# Computed volume per atom and effective electron mass for crystals of space group R3m that contain nitrogen

The table lists the volume per atom and effective electron mass of 16 crystals of space group R3m that contain nitrogen, calculated with PBE in VASP 6.6.1.

| crystal | volume per atom (Å³) | electron mass (mₑ) |
|---|---|---|
| LaSc2In2N5 | 13.4 | 0.655 |
| ScAl2InN4 | 10.4 | 0.574 |
| ScInN2 | 15.3 | 0.198 |
| LiCNO | 11.3 | 0.697 |
| AlInB2N4 | 9.5 | 0.374 |
| AlB4N5 | 6.9 | 0.512 |
| Al8P7N | 19.5 | 0.320 |
| ScAlGa2N4 | 9.9 | 0.369 |
| YSc2GaN4 | 11.9 | 0.335 |
| CsLaNF | 23.1 | 0.698 |
| Sc4Al2InN7 | 10.9 | 0.477 |
| NaCNO | 14.9 | 0.658 |
| AlGa4N5 | 11.5 | 0.174 |
| Sc3AlInN5 | 11.2 | 0.476 |
| Y2Sc2GaN5 | 12.4 | 0.291 |
| ZrSi4GeN8 | 9.7 | 0.334 |

- No clear trend connects volume per atom with effective electron mass in this set.
- CsLaNF has the largest volume per atom (23.1 Å³) and AlB4N5 the smallest volume per atom (6.9 Å³).
- LiCNO and Sc3AlInN5 have nearly the same volume per atom, 11.3 Å³ and 11.2 Å³, but their effective electron mass differs clearly, 0.697 mₑ against 0.476 mₑ.

PBE usually gives volumes slightly larger than measured, and so densities slightly too low.